Table of minimum direct gap and effective electron mass for crystals of space group P4mm

The table lists 6 crystals of space group P4mm. For each, it gives the minimum direct gap and effective electron mass. All values were calculated with PBEsol in Quantum ESPRESSO. The structures came from an earlier relaxation. That relaxation used PBE.

```
crystal,minimum direct gap (eV),electron mass (mₑ)
ZrTiPb2O6,2.430,0.907
SrTi2SnO6,2.254,0.879
BaTiO3,2.339,0.631
BaSrTi2O6,2.363,0.610
CsRbICl,3.975,0.395
Cs2Rb2BrCl3,4.435,0.351
```

The top value of the minimum direct gap belongs to Cs2Rb2BrCl3: 4.435 eV. The bottom value belongs to SrTi2SnO6: 2.254 eV. The minimum direct gap tends to go against the effective electron mass. Crystals whose effective electron mass is larger mostly have a minimum direct gap that is smaller. An exception is ZrTiPb2O6 compared with BaTiO3. Its effective electron mass is larger: 0.907 mₑ versus 0.631 mₑ. Its minimum direct gap is larger: 2.430 eV versus 2.339 eV.